We calculated the lattice parameters c of 7 crystals of space group P6_222 that contain silicon with r2SCAN, running GPAW 26.7.0, and the values are set out in the table below. No calculation was needed for the mean atomic mass, which was obtained from the formula of each crystal.

| crystal | mean atomic mass (u) | c (Å) |
|---|---|---|
| SiO2 | 20.0 | 5.5662 |
| CrSi2 | 36.1 | 6.3249 |
| NbSi2 | 49.7 | 6.5835 |
| MoSi2 | 50.7 | 6.5848 |
| SiSe2 | 62.0 | 7.3269 |
| TaSi2 | 79.0 | 6.5634 |
| WSi2 | 80.0 | 6.6159 |

Crystals with a larger lattice parameter c tended to have a higher mean atomic mass as well. One exception was MoSi2: its lattice parameter c was larger than that of TaSi2 (6.5848 Å against 6.5634 Å), yet its mean atomic mass, 50.7 u, was lower than the 79.0 u of TaSi2.